## Crystals that contain nickel: elastic constant C44 and elastic constant C13

What follows is a table of elastic constant C44 and elastic constant C13 for 18 crystals that contain nickel, computed with SevenNet-l3i5 in SevenNet. The column for mean atomic mass doesn't depend on the calculations at all, only on the formula.

| crystal | structure | C44 (GPa) | C13 (GPa) | mean atomic mass (u) |
|---|---|---|---|---|
| NiPt2Sn | P4/mmm | 52.46 | 147 | 142 |
| InNiSb2 | P-4m2 | 6.36 | 41 | 104 |
| Ni6HgSn | R-3m | 20.33 | 95 | 84 |
| CoNi6Pt | P4/mmm | 110.59 | 200 | 76 |
| Mn2Ni4HgSi | R-3m | 22.78 | 44 | 72 |
| CeNi2SiGe | I4mm | 49.17 | 104 | 72 |
| HfTiNiSi2 | I-4m2 | 47.52 | 96 | 68 |
| GaNi6Sn | P-6m2 | 46.37 | 124 | 68 |
| FeCo4Ni3 | P-6m2 | 65.47 | 96 | 58 |
| MnCo4Ni3 | P-4m2 | 132.92 | 126 | 58 |
| Mn3Ni3SbP2 | P-6 | 53.23 | 120 | 58 |
| AlNi5As | P4/mmm | 80.03 | 164 | 56 |
| Al2Ni9Ge | P4/mmm | 104.40 | 165 | 55 |
| Al2Ni9Ge | P-3m1 | 66.44 | 125 | 55 |
| ScVNi2 | P4/mmm | 53.45 | 153 | 53 |
| SrZrNi4Si4 | P4mm | 47.83 | 88 | 53 |
| Fe7NiN2 | P4/mmm | 40.12 | -1483 | 48 |
| Co2Ni3Si10 | R-3m | 23.67 | 139 | 38 |

The highest elastic constant C13 in the table belongs to CoNi6Pt at 200 GPa, and the lowest to Fe7NiN2 at -1483 GPa. By and large, the elastic constant C13 is higher for crystals whose elastic constant C44 is higher. FeCo4Ni3 goes against this: its elastic constant C44 is higher than that of Co2Ni3Si10 (65.47 GPa against 23.67 GPa), yet its elastic constant C13 is lower, 96 GPa against 139 GPa.